### Calculated maximum shift of a host atom, outward shift of the neighbours and defect formation energy of point defects in crystals that contain arsenic

Each of the 15 point defects in crystals that contain arsenic in the table has its maximum shift of a host atom, outward shift of the neighbours and defect formation energy from a calculation with PET-OMat-S+D3(BJ), run in UPET.

\begin{tabular}{lrrrrr}
\hline
crystal & crystal structure & defect & max. shift of a host atom (Å) & mean outward shift of neighbours (Å) & defect formation energy (eV) \\
\hline
Al4In3As7 & R3m & As vacancy (site 4 of 7), cell of 41 atoms & 0.965 & -0.21 & 3.250 \\
In2Ag2AsBr & Pmn2\_1 & In vacancy (next to 2 Ag and 2 As), cell of 23 atoms & 0.286 & -0.17 & 0.635 \\
Ga4Sb2AsP & Pm & P-on-Ga antisite (site 1 of 4), cell of 32 atoms & 0.137 & 0.01 & 1.865 \\
Ga5As3P2 & Imm2 & As vacancy (site 1 of 2), cell of 29 atoms & 0.538 & -0.23 & 3.036 \\
Ga5SbAs4 & Cm & Sb-on-As antisite (site 2 of 4), cell of 30 atoms & 0.145 & 0.13 & 0.500 \\
GaAs & wurtzite & As vacancy, cell of 35 atoms & 0.387 & -0.23 & 3.034 \\
Al3In2SbAs4 & R3m & Al-on-As antisite (site 3 of 4), cell of 30 atoms & 0.278 & 0.03 & 2.472 \\
Ga3InAs4 & Amm2 & As vacancy (next to 4 Ga), cell of 31 atoms & 0.654 & -0.05 & 3.172 \\
KHgAs & P6\_3/mmc & K vacancy, cell of 23 atoms & 0.086 & -0.02 & 2.277 \\
Nb2AsP & Cm & P-on-Nb antisite (site 1 of 4), cell of 24 atoms & 0.108 & -0.02 & 3.243 \\
Ga3As2P & P3m1 & As vacancy (site 2 of 2), +0.5\% biaxial strain in the (0001) plane, cell of 23 atoms & 0.430 & -0.17 & 3.016 \\
Ga5BAs6 & Pmm2 & Ga vacancy (site 2 of 3), cell of 23 atoms & 0.327 & -0.27 & 2.768 \\
AlGaIn2As4 & Pmm2 & Al-on-As antisite (next to 2 Al and 2 Ga), cell of 32 atoms & 0.122 & 0.05 & 2.738 \\
Al5In2As7 & I-4m2 & As vacancy (site 2 of 4), cell of 27 atoms & 1.025 & -0.21 & 2.640 \\
AlIn5As5P & Cm & Al-on-As antisite (site 5 of 5), cell of 24 atoms & 0.075 & 0.03 & 2.206 \\
\hline
\end{tabular}

- In general, the maximum shift of a host atom is smaller where the outward shift of the neighbours is larger, though not in every case.
- The Sb-on-As antisite in Ga5SbAs4 and the K vacancy in KHgAs go against the tendency. With 0.13 Å against -0.02 Å, the outward shift of the neighbours of the Sb-on-As antisite in Ga5SbAs4 is larger, while its maximum shift of a host atom, 0.145 Å, is larger than that of the K vacancy in KHgAs, 0.086 Å.
- The As vacancy in Al5In2As7 has the largest maximum shift of a host atom in the table, 1.025 Å, and the Al-on-As antisite in AlIn5As5P has the smallest, at 0.075 Å.